## Crystals that contain tellurium, with band gap and bulk modulus

Listed: band gap and bulk modulus of 8 crystals that contain tellurium, computed with PBEsol in the unnamed code. PBEsol usually gives band gaps smaller than those measured.

```
crystal                 band gap (eV)  bulk modulus (GPa)
MgTe (P6_3/mmc)                  0.84                  50
Bi2Te2S (R3m)                    0.60                  32
LiInTe2 (chalcopyrite)           1.47                  26
TePt (P6_3/mmc)                  0.00                 137
GeSb2Te4 (R3m)                   0.22                  40
ZrTeSe (P4/nmm)                  0.00                  64
GeTe (R3m)                       0.51                  44
TeO2 (P2_12_12_1)                2.95                  24
```

The highest bulk modulus is found for TePt (137 GPa), the lowest for TeO2 (24 GPa). A higher bulk modulus mostly goes with a smaller band gap here. The trend is not followed by MgTe and GeSb2Te4. The bulk modulus of MgTe is higher (50 GPa, against 40 GPa for GeSb2Te4), while the band gap of MgTe, at 0.84 eV, is larger than the 0.22 eV of GeSb2Te4.